The table lists maximum gap near the Fermi level and maximum atomic spin moment for 6 point defects in crystals that contain germanium, all calculated with WC in GPAW. The crystal structures used here come from relaxations done with PBEsol.

```
crystal     crystal structure                                     defect  max. gap near the Fermi level (eV)  max. spin moment of an atom (μB)
SiGeO4                 C222_1                 Ga-doped, cell of 24 atoms                                 4.3                               0.1
ZrHfTiGeO8                I-4          Li interstitial, cell of 25 atoms                                 3.2                               0.3
Si3Ge3N8                   R3                  O-doped, cell of 28 atoms                                 1.5                               0.2
Si2GeN4                    Cc  N vacancy (site 4 of 4), cell of 27 atoms                                 1.2                               0.2
Ge3N4                  P6_3/m                  C-doped, cell of 28 atoms                                 1.2                               0.3
Mg2GeSnN4                  Pc                                     25% Cu                                 0.7                               0.5
```

- In crystals whose maximum gap near the Fermi level is larger, the maximum atomic spin moment is mostly smaller.
- The Li interstitial in ZrHfTiGeO8 goes against this: its maximum gap near the Fermi level is larger than that of the N vacancy in Si2GeN4 (3.2 eV against 1.2 eV), yet its maximum atomic spin moment of 0.3 μB is larger than the 0.2 μB of the N vacancy in Si2GeN4.
- Ga-doped SiGeO4 has the largest maximum gap near the Fermi level, at 4.3 eV. Mg2GeSnN4 with 25% Cu has the smallest, at 0.7 eV.